This table gives calculated values of the ionisation energy, minimum direct gap and electron affinity for 16 films that contain beryllium. All calculations were carried out with HSE06@PBE in GPAW. Each crystal structure was first relaxed with r2SCAN, and the calculations were then performed on the relaxed structures.

| crystal | crystal structure | film | ionisation energy (eV) | minimum direct gap (eV) | electron affinity (eV) |
|---|---|---|---|---|---|
| BeF2(0001) | P3_121 | 7.0 Å | 11.57 | 9.46 | 2.118 |
| BeO(001) | P4_2/mnm | 5.4 Å | 8.39 | 7.01 | 1.384 |
| Zn2BeS3(11-20) | P3m1 | 3.7 Å | 7.20 | 4.57 | 2.635 |
| BeS(10-10) | wurtzite | 17.7 Å | 6.98 | 5.15 | 2.458 |
| BeSe(110) | zinc blende | 3.7 Å | 6.93 | 5.06 | 2.455 |
| Zn2BeSeS2(11-20) | P3m1 | 5.6 Å | 6.67 | 3.36 | 3.455 |
| MgBeHgS3(11-20) | P3m1 | 3.9 Å | 6.61 | 3.49 | 3.117 |
| ZnBeCdSe3(11-20) | P3m1 | 5.9 Å | 6.41 | 2.91 | 3.498 |
| BeCd4Te3Se2(010) | Cm | 6.5 Å | 5.96 | 2.34 | 3.626 |
| Na2Be2O3(001) | P2_1/c | 12.3 Å | 5.96 | 4.59 | 1.372 |
| ZnBeHgTe3(010) | Cm | 6.4 Å | 5.66 | 2.30 | 3.357 |
| BeSiAs2(110) | I-42d | 7.5 Å | 5.58 | 1.70 | 4.415 |
| Zn2BeTeS2(010) | Imm2 | 5.9 Å | 5.39 | 2.46 | 3.641 |
| BeCdSn2P4(100) | I-4 | 14.2 Å | 5.03 | 0.72 | 4.501 |
| MgBe2As2(11-20) | P-3m1 | 11.3 Å | 4.87 | 1.46 | 3.486 |
| CaBe2As2(11-20) | P-3m1 | 3.9 Å | 4.84 | 2.89 | 2.064 |

The electron affinity and the minimum direct gap broadly move in opposite directions. A crystal with a larger electron affinity will usually have a smaller minimum direct gap, though not always. Compare Zn2BeS3(11-20) with CaBe2As2(11-20): Zn2BeS3(11-20) has the larger electron affinity (2.635 eV against 2.064 eV) but the larger minimum direct gap (4.57 eV against 2.89 eV). The largest electron affinity here is that of BeCdSn2P4(100), 4.501 eV, and the smallest is found for Na2Be2O3(001), 1.372 eV.